Calculated gap between filled and empty levels and defect formation energy of point defects in crystals that contain hydrogen

The table lists the gap between filled and empty levels and defect formation energy of 15 point defects in crystals that contain hydrogen, all calculated with PBEsol in Quantum ESPRESSO.

| crystal | crystal structure | defect | gap between filled and empty levels (eV) | defect formation energy (eV) |
|---|---|---|---|---|
| CsP2H5O8 | P-1 | O vacancy (site 8 of 8), cell of 31 atoms | 5.80 | 3.278 |
| MgH4C4O4 | C2 | O vacancy (site 2 of 2), cell of 25 atoms | 2.51 | 4.941 |
| CsRb3H4 | Pm-3m | Cs-on-Rb antisite, cell of 32 atoms | 2.13 | -0.030 |
| Mg3H2Cl4 | I4/mmm | Mg vacancy (6-fold site), cell of 35 atoms | 1.63 | 5.468 |
| CsHF2 | I4/mcm | Cu interstitial, cell of 33 atoms | 0.77 | 3.349 |
| MnH2O2 | – | Mn vacancy, sheet, cell of 34 atoms | 0.49 | -0.591 |
| MnH4Cl2O2 | C2/m | H vacancy, cell of 35 atoms | 0.39 | 1.301 |
| KMgH3 | cubic perovskite | H vacancy, cell of 39 atoms | 0.23 | 1.399 |
| ZnH4SeN2 | P2_1 | N-on-Se antisite, cell of 32 atoms | 0.05 | 3.411 |
| KH | rock salt | Cu interstitial, cell of 33 atoms | 0.00 | 1.921 |
| YHSe | P-6m2 | Y vacancy, cell of 23 atoms | 0.00 | 9.073 |
| CsRbH2 | Cmmm | Rb vacancy, +1.2% biaxial strain in the (110) plane, cell of 31 atoms | 0.00 | 2.140 |
| NaH | I4/mmm | Na vacancy, +0.5% biaxial strain in the (001) plane, cell of 31 atoms | 0.00 | 2.616 |
| CsKHCl | P4mm | Cs vacancy, cell of 31 atoms | 0.00 | 2.855 |
| K4NiPtH4 | P4/mmm | K interstitial, cell of 31 atoms | 0.00 | 1.656 |

The gap between filled and empty levels does not follow the defect formation energy in any clear way within this set. The Y vacancy in YHSe has the highest defect formation energy in the table, 9.073 eV, and the Mn vacancy in MnH2O2 has the lowest, at -0.591 eV.

The defects are neutral, and their energies refer to atoms exchanged with the pure elements.